Calculated density and minimum optical phonon frequency of crystals of space group Pmma

For 10 crystals of space group Pmma, we calculated density and minimum optical phonon frequency with MACE-MPA-0 in MACE. The results are in the table.

```
crystal,density (g/cm³),min. optical phonon at Γ (cm⁻¹)
CrWO6,4.5,-389.5
WMoO6,5.3,-225.5
KCaIBr2,3.0,-40.5
Zr3HfSi4,6.5,-30.6
ZnCdSnO4,6.4,50.2
CoMo,10.0,62.3
SiSn,4.5,67.9
TiIr,13.2,77.8
BaCuO2,5.9,89.1
SiGe,3.9,106.6
```

Across the table, the density ranges from 3.0 g/cm³ for KCaIBr2 to 13.2 g/cm³ for TiIr. We see no clear link between the minimum optical phonon frequency and the density here. Negative values in this table mark imaginary phonon frequencies. Where one appears, the structure is not stable in this form.